The table gives density of states near the Fermi level and Fermi velocity of 8 crystals of two elements. These are calculated values, obtained with AM05 in SIESTA. Before these calculations, the structures were relaxed with r2SCAN. The calculations do not give the mean atomic mass. The formula fixes it.

```json
[
  {"crystal": "AlPt3", "structure": "Cu3Au type", "DOS within 0.2 eV of the Fermi level (states/eV per atom)": 0.688, "mean Fermi velocity (×10⁵ m/s)": 3.82, "mean atomic mass (u)": 153},
  {"crystal": "NbNi3", "structure": "I4/mmm", "DOS within 0.2 eV of the Fermi level (states/eV per atom)": 0.427, "mean Fermi velocity (×10⁵ m/s)": 3.95, "mean atomic mass (u)": 67},
  {"crystal": "CoSi", "structure": "C2/m", "DOS within 0.2 eV of the Fermi level (states/eV per atom)": 0.408, "mean Fermi velocity (×10⁵ m/s)": 2.27, "mean atomic mass (u)": 44},
  {"crystal": "TiH2", "structure": "fluorite", "DOS within 0.2 eV of the Fermi level (states/eV per atom)": 0.566, "mean Fermi velocity (×10⁵ m/s)": 1.95, "mean atomic mass (u)": 17},
  {"crystal": "NiW", "structure": "P4/mmm", "DOS within 0.2 eV of the Fermi level (states/eV per atom)": 0.921, "mean Fermi velocity (×10⁵ m/s)": 4.12, "mean atomic mass (u)": 121},
  {"crystal": "AgAu3", "structure": "Cu3Au type", "DOS within 0.2 eV of the Fermi level (states/eV per atom)": 0.262, "mean Fermi velocity (×10⁵ m/s)": 10.59, "mean atomic mass (u)": 175},
  {"crystal": "Ni3Pt", "structure": "Cu3Au type", "DOS within 0.2 eV of the Fermi level (states/eV per atom)": 1.705, "mean Fermi velocity (×10⁵ m/s)": 2.49, "mean atomic mass (u)": 93},
  {"crystal": "TiPt", "structure": "P4/nmm", "DOS within 0.2 eV of the Fermi level (states/eV per atom)": 1.099, "mean Fermi velocity (×10⁵ m/s)": 3.21, "mean atomic mass (u)": 121}
]
```

The Fermi velocity of AgAu3 is the highest in the set (10.59 ×10⁵ m/s). The Fermi velocity of TiH2 is the lowest (1.95 ×10⁵ m/s). Sorting by mean atomic mass roughly sorts by Fermi velocity too. A higher mean atomic mass mostly means a higher Fermi velocity. An exception: TiPt has a higher mean atomic mass than NbNi3 (121 u, 67 u), but a lower Fermi velocity (3.21 ×10⁵ m/s, 3.95 ×10⁵ m/s).